### Crystals of space group Cm: minimum optical phonon frequency, shear modulus and mean nearest-neighbour distance

The following table contains calculated values: the minimum optical phonon frequency, shear modulus and mean nearest-neighbour distance of 12 crystals of space group Cm, obtained with MACE-MPA-0 in MACE 0.3.16.

```
crystal     min. optical phonon at Γ (cm⁻¹)  shear modulus (GPa)  mean nearest-neighbour distance (Å)
Co5Ru3Si8                            103.74                93.69                               2.3359
GaB5P6                                88.87                73.87                               1.9865
Hf3Nb3C5                             124.38               143.48                               2.1784
Al2GaSb2As                            63.15                27.17                               2.5529
TiNbMo2N4                            100.65                84.90                               2.0946
Al3Ga2AsN6                            80.82                41.74                               1.9110
Hf2Al3Cu                              58.41                62.80                               2.5908
YSc3Ga2N6                             85.93                43.69                               2.0329
MgSnS3                                53.12                20.90                               2.5206
YAl2GaN4                             103.75                55.79                               1.9539
MoSi3C4                              107.78               102.28                               1.9034
TaW2Si4Ge2                           124.71               155.89                               2.6360
```

The minimum optical phonon frequency ranges from 53.12 cm⁻¹ for MgSnS3 to 124.71 cm⁻¹ for TaW2Si4Ge2. In general, a higher shear modulus goes together with a higher minimum optical phonon frequency. GaB5P6 and YAl2GaN4 form an exception: with shear modulus values of 73.87 GPa and 55.79 GPa, the minimum optical phonon frequency of GaB5P6 (88.87 cm⁻¹) is lower than that of YAl2GaN4 (103.75 cm⁻¹). Separating the 3 crystals that contain silicon from the others gives mean minimum optical phonon frequencies of 112.08 cm⁻¹ and 84.34 cm⁻¹, respectively.